Here we collect 6 films that contain rubidium. For each, the minimum direct gap and electron affinity were calculated with HSE06, using the unnamed code. All structures had first been relaxed with PBE, and the calculations were then done on those structures.

```
crystal          crystal structure                     film  minimum direct gap (eV)  electron affinity (eV)
Rb3B3H8Cl4(001)                  –  10 Å, Cl at the surface                      2.4                    2.22
RbF(001)                 rock salt                   11.5 Å                      6.5                    0.57
Rb3B3H8F4(001)                   –   10 Å, F at the surface                      6.8                    0.76
RbBiO2(001)                   C2/c                   12.6 Å                      3.1                    1.89
RbBH4(001)                       –   10 Å, H at the surface                      6.7                    0.71
RbTlSnF6(11-20)               P3m1                    6.2 Å                      6.2                    1.44
```

There is a general tendency for the electron affinity to be smaller in crystals whose minimum direct gap is larger. Compare Rb3B3H8F4(001) with RbF(001). Although the minimum direct gap of Rb3B3H8F4(001) (6.8 eV) is larger than that of RbF(001) (6.5 eV), the electron affinity of Rb3B3H8F4(001) (0.76 eV) is larger than that of RbF(001) (0.57 eV). The 3 crystals that contain fluorine have a mean minimum direct gap of 6.5 eV, while the others have a mean of 4.1 eV. Among these crystals, Rb3B3H8F4(001) has the largest minimum direct gap, at 6.8 eV, and Rb3B3H8Cl4(001) the smallest minimum direct gap, at 2.4 eV.